### Table of work function and density of states near the Fermi level for films with (11-20) faces that contain arsenic

For 17 films with (11-20) faces that contain arsenic, the work function and density of states near the Fermi level given here were calculated with PBE, using GPAW 26.7.0.

| crystal | crystal structure | film | work function (eV) | DOS within 0.2 eV of the Fermi level (states/eV per atom) |
|---|---|---|---|---|
| Ni2AsI(11-20) | P-6m2 | 3.7 Å | 4.613 | 1.04 |
| Ni4As2ICl(11-20) | – | 8 Å, Cl at the surface | 5.219 | 0.78 |
| CoAgAs2(11-20) | P-3m1 | 7.6 Å | 4.776 | 0.77 |
| CaV2As2(11-20) | P-3m1 | 7.9 Å | 3.698 | 0.75 |
| TiInAs2(11-20) | P3m1 | 4.2 Å | 4.784 | 0.74 |
| In2SbAs(11-20) | R-3m | 6.2 Å | 4.099 | 0.70 |
| NiAs(11-20) | – | 7 Å, Ni at the surface | 4.892 | 0.63 |
| CoNiAs2(11-20) | – | 7 Å, Co at the surface | 4.954 | 0.60 |
| NiSnAs2(11-20) | R3m | 8.0 Å | 4.324 | 0.56 |
| Cr2SbAs(11-20) | P-6m2 | 5.7 Å | 4.535 | 0.56 |
| ScAlAs2(11-20) | R-3m | 5.7 Å | 4.121 | 0.49 |
| Ta2AsP(11-20) | P-6m2 | 8.4 Å | 4.299 | 0.46 |
| W3AsC2(11-20) | – | 9 Å, As at the surface | 4.857 | 0.45 |
| CoNiSi2As2(11-20) | R3m | 8.2 Å | 4.604 | 0.42 |
| ZnGeAsP(11-20) | R3m | 6.0 Å | 5.189 | 0.41 |
| AlInSbAs(11-20) | R3m | 5.9 Å | 4.203 | 0.35 |
| ZnSiAsP(11-20) | R3m | 9.7 Å | 4.868 | 0.24 |

The work function does not follow the density of states near the Fermi level in any clear way here. For the 3 crystals in the table that contain phosphorus, the mean density of states near the Fermi level comes to 0.37 states/eV per atom. The remaining crystals have a mean of 0.63 states/eV per atom.